Crystals of three elements and their density and formation energy

Below you'll find the density and formation energy of 18 crystals of three elements. Everything was calculated in VASP at the r2SCAN+D3(BJ) level.

| crystal | structure | density (g/cm³) | formation energy (eV/atom) |
|---|---|---|---|
| ZnSnN2 | R3m | 6.527 | -0.045 |
| WMoS6 | P4cc | 4.131 | -0.489 |
| TiSnS4 | Cm | 3.815 | -1.005 |
| Bi4Te3S3 | R3m | 7.226 | -0.378 |
| ZnTeCl | Pmma | 4.715 | -0.744 |
| WMoSe4 | Amm2 | 8.030 | -0.683 |
| Sn2Se3S | P2/m | 5.504 | -0.469 |
| Pt2TeSe3 | P-3m1 | 9.679 | -0.418 |
| Re4Te3Se5 | P3m1 | 9.298 | -0.002 |
| Hf2TeSe3 | P3m1 | 7.531 | -1.224 |
| TiBr2Cl2 | C2 | 3.423 | -1.706 |
| HfSnS4 | P2/m | 5.173 | -1.179 |
| Sc8TeSe3 | P3m1 | 4.333 | -1.055 |
| Al2PN | Amm2 | 2.485 | -0.444 |
| Ba4Te3S | Pm-3m | 4.895 | -2.156 |
| Hf2TiSe6 | P-3m1 | 6.744 | -1.465 |
| Si5Ge4C3 | P3m1 | 3.845 | 0.744 |
| ZrHfS4 | P-1 | 4.909 | -1.880 |

The highest formation energy in the table belongs to Si5Ge4C3, at 0.744 eV/atom, and the lowest to Ba4Te3S, at -2.156 eV/atom. Sorting by density doesn't put formation energy in any recognisable order here. With density at 3.815 g/cm³ and 3.845 g/cm³, TiSnS4 and Si5Ge4C3 are practically twins there, but not in formation energy, where they have -1.005 eV/atom and 0.744 eV/atom. The 4 crystals that contain hafnium have a mean formation energy of -1.437 eV/atom, the rest -0.632 eV/atom.